This section reports the volume per atom and formation energy of 9 crystals that contain tantalum. The values were calculated with UPET 0.3.1, using PET-OMat-S. Mean atomic masses were derived from the formulas and are not outputs of the calculations.

| crystal | volume per atom (Å³) | formation energy (eV/atom) | mean atomic mass (u) |
|---|---|---|---|
| TaNb5N6 (R3) | 13.43 | −0.73 | 60.79 |
| TaNbN2 (Pmc2_1) | 13.21 | −0.79 | 75.47 |
| TaNbGaCo3 (P-6m2) | 13.28 | −0.28 | 86.73 |
| Ta3Mo3N4 (P4mm) | 11.76 | −0.76 | 88.67 |
| Ta2Mo2AsP3 (Cm) | 15.72 | −0.65 | 90.21 |
| ScTaMo4 (F-43m) | 17.60 | −0.02 | 101.62 |
| TaSi (CsCl type) | 15.68 | −0.08 | 104.52 |
| TaNbAs2 (Pmm2) | 17.73 | −0.59 | 105.92 |
| Ta6AlGa (Pm-3) | 17.58 | −0.12 | 147.80 |

Of the crystals listed, TaNbAs2 has the largest volume per atom, 17.73 Å³, and Ta3Mo3N4 has the smallest volume per atom, 11.76 Å³. The volumes per atom roughly follow the mean atomic masses, with the larger volumes per atom found mostly among the crystals of higher mean atomic mass. This does not hold for Ta3Mo3N4 compared with TaNb5N6. With a higher mean atomic mass, 88.67 u versus 60.79 u, Ta3Mo3N4 nonetheless has a smaller volume per atom, 11.76 Å³ versus 13.43 Å³.